# Poisson's ratio, longitudinal speed of sound, mean nearest-neighbour distance and Debye temperature of crystals of four elements

The numbers in this table are calculated, not measured: Poisson's ratio, longitudinal speed of sound, mean nearest-neighbour distance and Debye temperature for 10 crystals of four elements, from PET-MAD-S 1.6 runs in UPET.

| crystal | Poisson's ratio | longitudinal speed of sound (km/s) | mean nearest-neighbour distance (Å) | elastic Debye temperature (K) |
|---|---|---|---|---|
| Sc3Ga4InN8 (P1) | 0.319 | 6.88 | 1.99 | 503.57 |
| ZrAg2WO6 (R-3) | 0.313 | 5.78 | 2.03 | 434.30 |
| Ti2Nb2CN3 (I4/mmm) | 0.284 | 8.12 | 2.16 | 678.90 |
| TaWMoN3 (R3) | 0.286 | 5.94 | 2.19 | 495.48 |
| Ca3Zr2HfN6 (C2/m) | 0.188 | 7.63 | 2.30 | 658.12 |
| ZrHf3Si2N2 (Pm) | 0.253 | 5.15 | 2.35 | 398.02 |
| GaInBSb3 (Imm2) | 0.275 | 4.12 | 2.53 | 254.69 |
| TaWMoAs3 (Amm2) | 0.247 | 5.32 | 2.57 | 399.85 |
| ZnSnSbAs (P-4) | 0.269 | 3.96 | 2.58 | 242.57 |
| TaNbSbAs (Cm) | 0.269 | 4.98 | 2.66 | 345.45 |

Ti2Nb2CN3 comes out with the highest Debye temperature, 678.90 K. The lowest Debye temperature belongs to ZnSnSbAs, at 242.57 K. If you sort the table by longitudinal speed of sound, the Debye temperature column ends up sorted as well, without a single exception. Among the crystals, 3 contain antimony. Their mean Debye temperature is 280.90 K, against 509.75 K for the remaining ones.